Results of a calculation of density and volume per atom for crystals of two elements

In a series of VASP calculations with RPBE+D4, the density and volume per atom were determined for 11 crystals of two elements, and the table summarizes the outcome. The mean atomic mass in the table is not a result of the calculations but follows directly from the chemical formula.

```
crystal	density (g/cm³)	mean atomic mass (u)	volume per atom (Å³)
PdBi2 (C2/m)	11.76	175	24.68
PbSe (rock salt)	8.24	143	28.84
PtSe2 (CdI2 type)	10.37	118	18.85
Cu3Au (Cu3Au type)	12.51	97	12.86
CdS (zinc blende)	4.76	72	25.20
HfO2 (P4_2/nmc)	10.52	70	11.08
Mg3Sb2 (P-3m1)	4.16	63	25.26
SnO2 (Pa-3)	7.38	50	11.30
TiSi2 (Fddd)	4.25	35	13.54
SiC (wurtzite)	3.28	20	10.15
MgO2 (Pa-3)	3.24	19	9.62
```

The mean atomic mass and the density broadly rise together: crystals whose mean atomic mass is higher usually also have a higher density. An exception to the trend appears when PbSe is compared with Cu3Au. The mean atomic mass of PbSe, 143 u, is higher than that of Cu3Au, 97 u, and still its density is lower, 8.24 g/cm³ against 12.51 g/cm³. The lower density of PbSe compared with Cu3Au comes despite its heavier atoms. It follows from the volume per atom, which is 28.84 Å³ for PbSe and only 12.86 Å³ for Cu3Au, and since density is mass over volume per atom, this is the whole explanation.